For 9 films that contain aluminium, the electron affinity, band gap and ionisation energy were calculated with the unnamed code at the r2SCAN+rVV10 level and are given in the table. The calculations used crystal structures relaxed with PBEsol.

```
crystal            crystal structure    film  electron affinity (eV)  band gap (eV)  ionisation energy (eV)
AlIn4As2P3(11-20)                R3m   4.2 Å                     3.6            2.0                   5.611
AlGa4SbAs4(010)                   Cm   4.1 Å                     3.7            1.8                   5.443
Al2GaSb3(11-20)                 P3m1   4.3 Å                     3.7            1.5                   5.241
NaLiAl2Se4(010)               C222_1   9.6 Å                     3.4            1.4                   4.786
AlInAsP(11-20)                   R3m  16.3 Å                     4.1            1.2                   5.259
AlGaInSb2P(110)               C222_1  17.2 Å                     3.7            1.0                   4.687
AlInCu2O4(10-10)               P-3m1   8.0 Å                     4.2            0.6                   4.885
AlIn2Cu3O6(100)                 C2/m  10.1 Å                     4.4            0.6                   4.995
Al3Ga2Sb5(100)                    C2  14.6 Å                     4.2            0.4                   4.627
```

The band gap and the ionisation energy tend to increase together: crystals with a larger band gap mostly have a higher ionisation energy. The trend is broken by NaLiAl2Se4(010) and AlIn2Cu3O6(100). With 1.4 eV, NaLiAl2Se4(010) has a larger band gap than AlIn2Cu3O6(100) with 0.6 eV, but the ionisation energy of NaLiAl2Se4(010) (4.786 eV) is lower than that of AlIn2Cu3O6(100) (4.995 eV). The ionisation energy is highest for AlIn4As2P3(11-20) (5.611 eV) and lowest for Al3Ga2Sb5(100) (4.627 eV). The mean ionisation energy is 5.438 eV for the 3 crystals that contain arsenic and 4.870 eV for all other crystals in the table.